The table lists the volume per atom, band gap and formation energy of 20 crystals that contain scandium, calculated with PBE in Quantum ESPRESSO 7.5.

| crystal | structure | volume per atom (Å³) | band gap (eV) | formation energy (eV/atom) |
|---|---|---|---|---|
| Sc3AlN4 | Cmmm | 10.788 | 0.32 | -1.6752 |
| K2LiScCl6 | Fm-3m | 25.868 | 3.76 | -2.0614 |
| Sc6InN7 | R-3m | 11.690 | 0.31 | -1.5926 |
| Sc2Si2O7 | C2/m | 11.790 | 4.33 | -3.1654 |
| ScAu3 | P6_3/mmc | 18.441 | 0.00 | -0.6038 |
| LaScO3 | Pnma | 13.552 | 3.97 | -3.5110 |
| Sc3AlO6 | Cm | 11.511 | 3.74 | -3.2901 |
| RbScRu2O6 | P4/mmm | 11.944 | 0.00 | -1.4189 |
| ScAuGe | P4_222 | 22.024 | 0.00 | -0.3208 |
| Sc3TiN4 | Pm-3m | 10.909 | 0.00 | -1.8797 |
| Sc5Pb3 | P6_3/mcm | 24.615 | 0.00 | -0.4664 |
| Na2LiScCl6 | Fm-3m | 24.782 | 3.75 | -1.8844 |
| Sc2BeP2S | P-6m2 | 21.342 | 0.41 | -0.9445 |
| BaSc2TiO6 | R32 | 13.553 | 2.11 | -3.0376 |
| Sc3GaIn2N6 | P31m | 14.447 | 1.52 | -0.8683 |
| La2YScO6 | R3 | 14.895 | 4.40 | -3.4703 |
| Sc3GaIn2N6 | C2 | 11.768 | 1.82 | -0.7997 |
| ScAl3N4 | Pm-3m | 9.389 | 2.13 | -1.2316 |
| Sc4PClO4 | C2/m | 16.551 | 1.07 | -2.8300 |
| ScTaPd2Sn2 | R3m | 20.922 | 0.46 | -0.5562 |

On the whole, the formation energy falls as the band gap rises. Sc3GaIn2N6 (C2) and Sc3TiN4 run against this: Sc3GaIn2N6 (C2) has the larger band gap (1.82 eV against 0.00 eV), yet its formation energy is higher, -0.7997 eV/atom against -1.8797 eV/atom.

Splitting the table, the 7 crystals that contain oxygen give a mean formation energy of -2.9605 eV/atom, and the rest give -1.1450 eV/atom. The highest formation energy belongs to ScAuGe and the lowest formation energy to LaScO3. The band gap is almost equal for Sc3AlO6 and Na2LiScCl6, at 3.74 eV and 3.75 eV, yet their formation energy differs clearly, -3.2901 eV/atom against -1.8844 eV/atom.

With PBE, calculated band gaps are generally underestimated relative to measurement. Volumes from PBE tend to be a little larger than measured ones, which makes densities slightly low.